With r2SCAN in GPAW, the density of states near the Fermi level and Fermi velocity were calculated for 15 crystals that contain zirconium. The table collects the results. These calculations start from structures that had already been relaxed with PBEsol. No calculation is needed for the mean atomic mass, which follows from the formula alone.

| crystal | mean atomic mass (u) | DOS within 0.2 eV of the Fermi level (states/eV per atom) | mean Fermi velocity (×10⁵ m/s) |
|---|---|---|---|
| ZrTiN2 (P4/mmm) | 42 | 0.41 | 7.417 |
| ZrTiN2 (P-6m2) | 42 | 0.27 | 4.297 |
| ZrVN2 (P4/mmm) | 43 | 0.44 | 4.105 |
| ZrGeN2 (P4/mmm) | 48 | 0.36 | 7.150 |
| ZrVSi2 (Immm) | 50 | 0.49 | 5.260 |
| ZrS (P4/nmm) | 62 | 0.59 | 5.515 |
| ZrTaN2 (P-3m1) | 75 | 0.40 | 5.155 |
| ZrGa3 (I4/mmm) | 75 | 0.25 | 8.025 |
| ZrCu (P4/nmm) | 77 | 0.55 | 4.961 |
| ZrAlPd2 (Heusler) | 83 | 0.65 | 4.155 |
| ZrAs (zinc blende) | 83 | 0.59 | 4.955 |
| Zr2Cd (I4/mmm) | 98 | 0.75 | 3.775 |
| ZrTaGe2 (Pmm2) | 104 | 0.41 | 6.391 |
| ZrCdAg2 (Heusler) | 105 | 0.36 | 5.869 |
| ZrHf (WC type) | 135 | 0.74 | 3.873 |

At the top end of the Fermi velocity range stands ZrGa3 with 8.025 ×10⁵ m/s. The bottom end is Zr2Cd with 3.775 ×10⁵ m/s. As a tendency, Fermi velocity drops as density of states near the Fermi level grows. Entries with a higher density of states near the Fermi level generally show a lower Fermi velocity. One exception is ZrS: its density of states near the Fermi level is higher than that of ZrTiN2 (P-6m2) (0.59 states/eV per atom against 0.27 states/eV per atom), yet its Fermi velocity is higher, at 5.515 ×10⁵ m/s against 4.297 ×10⁵ m/s.